The volume per atom and density in this table rest on calculations with PBE in the unnamed plane-wave code and cover 11 crystals of space group P4/mmm. The mean atomic mass listed here derives from the formula and needs no calculation.

\begin{tabular}{lrrr}
\hline
crystal & volume per atom (Å³) & mean atomic mass (u) & density (g/cm³) \\
\hline
Ta5F2 & 15.5 & 134.7 & 14.4 \\
RbGa3Te2 & 36.7 & 91.6 & 4.2 \\
SnTe3 & 32.9 & 125.4 & 6.3 \\
Ca2SnN & 26.7 & 53.2 & 3.3 \\
In4TeS & 30.9 & 103.2 & 5.5 \\
SiGe3 & 18.4 & 61.5 & 5.5 \\
ScSb2N3 & 16.6 & 55.1 & 5.5 \\
Cs & 128.0 & 132.9 & 1.7 \\
Zr3TiC4 & 12.4 & 46.2 & 6.2 \\
K3SbI & 54.1 & 73.2 & 2.2 \\
Sb2Te4O & 33.5 & 110.0 & 5.5 \\
\hline
\end{tabular}

- The table shows a tendency for the volume per atom to be smaller when the density is higher.
- One exception involves SnTe3 and ScSb2N3. The density of SnTe3 (6.3 g/cm³) exceeds that of ScSb2N3 (5.5 g/cm³), while its volume per atom (32.9 Å³) is larger than that of ScSb2N3 (16.6 Å³).
- In SnTe3 each atom takes up more room than in ScSb2N3, but the atoms of SnTe3 are heavier on average (125.4 u against 55.1 u). This makes SnTe3 the denser crystal.
- At 14.4 g/cm³, the density of Ta5F2 is the highest in the table. The lowest density belongs to Cs, with 1.7 g/cm³.

Volumes from PBE tend to come out slightly larger than measured ones, which makes the densities slightly too low.